# Calculated electron affinity and minimum direct gap of films that contain aluminium

The table lists the electron affinity and minimum direct gap of 11 films that contain aluminium, which we calculate with PBEsol+D3 in SIESTA. These calculations start from structures that we relax beforehand with PBEsol.

| crystal | crystal structure | film | electron affinity (eV) | minimum direct gap (eV) |
|---|---|---|---|---|
| Al4GaP5(11-20) | R3m | 5.8 Å | 5.096 | 0.348 |
| AlInO3(11-20) | R3c | 7.7 Å | 4.826 | 1.792 |
| AlGaAg2As2I2(100) | C2 | 9.2 Å | 4.099 | 0.908 |
| AlB2N3(100) | I-4m2 | 8.1 Å | 3.944 | 1.476 |
| AlGaInSb3(100) | Imm2 | 4.4 Å | 3.745 | 1.019 |
| AlGa2As2P(11-20) | P3m1 | 4.0 Å | 3.641 | 1.939 |
| AlIn3P4(11-20) | P3m1 | 8.1 Å | 3.600 | 1.872 |
| LiAlS2(11-20) | P3m1 | 11.3 Å | 3.592 | 2.439 |
| GaAlN2(11-20) | P3m1 | 6.3 Å | 3.541 | 2.320 |
| NaLiAl2Se4(110) | C222_1 | 13.2 Å | 2.827 | 2.472 |
| LiAlO2(001) | P4_12_12 | 11.0 Å | 2.534 | 3.860 |

In most cases, a larger minimum direct gap goes with a smaller electron affinity. AlInO3(11-20) and AlGaInSb3(100) go against this tendency. The minimum direct gap of AlInO3(11-20) is larger (1.792 eV against 1.019 eV), yet its electron affinity is larger (4.826 eV against 3.745 eV). Al4GaP5(11-20) gives the smallest minimum direct gap we find in this table, 0.348 eV, while LiAlO2(001) gives the largest minimum direct gap, 3.860 eV.